This table covers 10 films with (001) faces that contain oxygen. Its columns give the mean nearest-neighbour distance and surface energy. The numbers come from MACE-MPA-0+D3(BJ) calculations run in MACE.

```
crystal	crystal structure	film	mean nearest-neighbour distance (Å)	surface energy (J/m²)
SiO2(001)	P4_32_12	15.5 Å	1.61	2.083
MgSiO3(001)	C2/c	9.8 Å	1.69	1.327
MgTi2O5(001)	Cmcm	10.1 Å	1.85	1.472
ThGeO4(001)	I4_1/a	8.6 Å	1.88	1.126
TaInO4(001)	P2/c	5.2 Å	1.93	1.377
YNbO4(001)	P2/c	10.5 Å	1.97	1.145
Sc2TaNbO8(001)	Immm	3.4 Å	2.02	1.174
Sb2O3(001)	Pccn	10.8 Å	2.02	0.884
GaBiO3(001)	C2/m	20.7 Å	2.04	0.705
La2CdSnO6(001)	P2_1/c	6.0 Å	2.13	1.118
```

The surface energy and the mean nearest-neighbour distance tend to move in opposite directions. Where the surface energy is higher, the mean nearest-neighbour distance is usually smaller. A few crystals may not follow this. Be careful with this trend. For Sc2TaNbO8(001), the surface energy is 1.174 J/m² and the mean nearest-neighbour distance is 2.02 Å. For ThGeO4(001), the surface energy is 1.126 J/m² and the mean nearest-neighbour distance is 1.88 Å. Here the higher surface energy comes with a mean nearest-neighbour distance that is larger. Which crystal has the highest surface energy? The answer is SiO2(001), with 2.083 J/m². The lowest surface energy is found for GaBiO3(001), with 0.705 J/m².